Listed here are minimum direct gaps for 9 crystals that contain selenium. The values were obtained from calculations with r2SCAN+D4 in VASP. Structural relaxation had been carried out separately, with PBE+D3(BJ), prior to these calculations. Values of mean atomic mass are taken from the formula and were not calculated.

```
crystal	structure	minimum direct gap (eV)	mean atomic mass (u)
ZnSe	P6_222	1.351	72
Bi2Se3	Pnma	1.184	131
Sb4Se3S3	Pmc2_1	1.136	82
CdSe	P3_221	1.097	96
BiSbSe3	Pnma	1.022	114
Sb2Se3	Pnma	1.016	96
HgSe	P3_221	0.928	140
As2Se3	Pnma	0.926	77
GaInSe2	Pmn2_1	0.894	86
```

At the top of the range in minimum direct gap stands ZnSe with 1.351 eV. At the bottom stands GaInSe2 with 0.894 eV. The minimum direct gap and the mean atomic mass do not appear to be related in any clear way here.